**Band gap and mean nearest-neighbour distance in crystals of space group I4_1/amd**

With revTPSS in VASP, we calculate the band gap and mean nearest-neighbour distance of 11 crystals of space group I4_1/amd and list them below.

| crystal | band gap (eV) | mean nearest-neighbour distance (Å) |
|---|---|---|
| Ti2N | 0.000 | 2.05 |
| HfO2 | 4.506 | 2.06 |
| TiO2 | 2.112 | 1.95 |
| GeO2 | 2.162 | 1.90 |
| Ge | 0.000 | 2.62 |
| ThGeO4 | 4.117 | 1.87 |
| ThSiO4 | 5.168 | 1.77 |
| ZrO2 | 4.018 | 2.08 |
| WB | 0.000 | 2.10 |
| In | 0.000 | 3.03 |
| TiS2 | 0.000 | 2.40 |

- The mean nearest-neighbour distance and the band gap mostly move in opposite directions in this table.
- HfO2 and GeO2 break the tendency. The mean nearest-neighbour distance is larger for HfO2 (2.06 Å, against 1.90 Å), while the band gap is larger for HfO2 (4.506 eV, against 2.162 eV).
- Likewise, ZrO2 has a larger mean nearest-neighbour distance than Ti2N (2.08 Å against 2.05 Å), and still its band gap of 4.018 eV is larger than the 0.000 eV we compute for Ti2N.